Calculated formation energy, net spin moment per atom and volume per atom of crystals of four elements

Calculations with PBE+U in VASP gave the formation energy, net spin moment per atom and volume per atom of 7 crystals of four elements. The table shows the results.

```
crystal             formation energy (eV/atom)  net moment per atom (μB)  volume per atom (Å³)
Li5Mn3P4O16 (Pm)                         −2.63                     0.500                  10.8
Ti2ZnFeO6 (P1)                           −2.76                     0.400                  10.8
CaFe3Ru4O12 (Im-3)                       −1.62                     0.200                  10.9
V2CdB2O7 (R-3c)                          −2.43                     0.000                  14.8
Ba5V3Cr2O14 (P1)                         −2.76                     0.208                  14.9
RbNiPdF5 (Imma)                          −2.26                     0.000                  15.9
Gd2TiS3O2 (Pbam)                         −2.70                     0.000                  21.5
```

In most cases, a larger net spin moment per atom comes with a smaller volume per atom. Ba5V3Cr2O14 and CaFe3Ru4O12 go against this trend. Ba5V3Cr2O14 has the larger net spin moment per atom of the two, 0.208 μB against 0.200 μB. Yet its volume per atom is larger: 14.9 Å³ against 10.9 Å³.